Here are 13 crystals that contain potassium. For each I give the volume per atom, band gap and density as I calculated them at the PBEsol level with the unnamed code.

```
crystal    structure  volume per atom (Å³)  band gap (eV)  density (g/cm³)
K4PbP2          R-3m                 37.00           0.00            2.728
KNaAl2Te4       I422                 29.58           1.44            4.396
K4Se3S3           P1                 28.15           0.85            2.887
K2Ga3In3         R3m                 24.81           0.00            5.286
KLuS2           R-3m                 23.94           2.10            4.824
KNa2AuO2        I4mm                 18.14           2.01            4.790
KPrH2          P-3m1                 17.42           0.00            4.337
K4TiCO6           C2                 16.33           3.71            2.646
KLaTaBiO6       P4mm                 15.65           1.55            7.045
K2CuF4        I4/mmm                 15.04           0.00            3.433
KLaSn2O6       Fm-3m                 13.27           1.47            6.402
KYCrO3          Imm2                 13.16           0.00            4.797
KEuHfWO6       F-43m                 12.91           0.00            8.356
```

In this table, volume per atom does not follow band gap in any consistent direction.